**Calculated shear modulus, transverse speed of sound, bulk modulus and minimum direct gap of crystals that contain gallium**

The shear modulus, transverse speed of sound, bulk modulus and minimum direct gap given here for 18 crystals that contain gallium come from PBE calculations in the unnamed code.

| crystal | structure | shear modulus (GPa) | transverse speed of sound (km/s) | bulk modulus (GPa) | minimum direct gap (eV) |
|---|---|---|---|---|---|
| YSc2GaN4 | R3m | 86.44 | 4.0 | 184.13 | 1.50 |
| MgGa2O4 | spinel | 75.61 | 3.9 | 162.51 | 3.13 |
| YAlGa4N6 | Cm | 77.67 | 3.8 | 159.81 | 2.11 |
| GaHO2 | Pnma | 72.11 | 3.8 | 123.29 | 3.34 |
| Ga3InN4 | P3m1 | 83.72 | 3.7 | 154.02 | 0.59 |
| LaSc2GaO6 | R3 | 63.80 | 3.5 | 147.95 | 4.36 |
| Sc3GaIn2N6 | R3 | 52.16 | 3.2 | 134.32 | 1.58 |
| Ga3InP4 | P3m1 | 43.37 | 3.2 | 70.45 | 0.80 |
| ScGaCu2O4 | P-3m1 | 49.83 | 3.1 | 139.60 | 1.37 |
| GaAlAs2 | R3m | 40.29 | 3.0 | 64.14 | 0.68 |
| GaAlAs2 | P-4m2 | 40.29 | 3.0 | 64.17 | 0.86 |
| GaIn2P3 | Cm | 35.54 | 2.8 | 63.69 | 0.66 |
| YGaIn2N4 | Cm | 45.02 | 2.8 | 121.94 | 0.56 |
| GaInAsP | I2_12_12_1 | 35.56 | 2.7 | 60.50 | 0.30 |
| Ga2S3 | R-3c | 26.91 | 2.5 | 83.32 | 0.48 |
| ZnGaTlO4 | R3m | 45.23 | 2.5 | 139.59 | 0.35 |
| KGaF4 | I-4m2 | 7.45 | 1.6 | 18.05 | 5.25 |
| GaInHgTe4 | I-4 | 12.82 | 1.5 | 22.33 | 0.61 |

The shear modulus mostly follows the transverse speed of sound, being higher in crystals whose transverse speed of sound is higher. The tendency fails for GaAlAs2 (R3m) compared with ZnGaTlO4: transverse speed of sound 3.0 km/s against 2.5 km/s, yet shear modulus 40.29 GPa against 45.23 GPa, so its shear modulus is lower despite its higher transverse speed of sound. Crystals that contain nitrogen (5 in the table) average 3.5 km/s in transverse speed of sound, the remaining ones 2.9 km/s.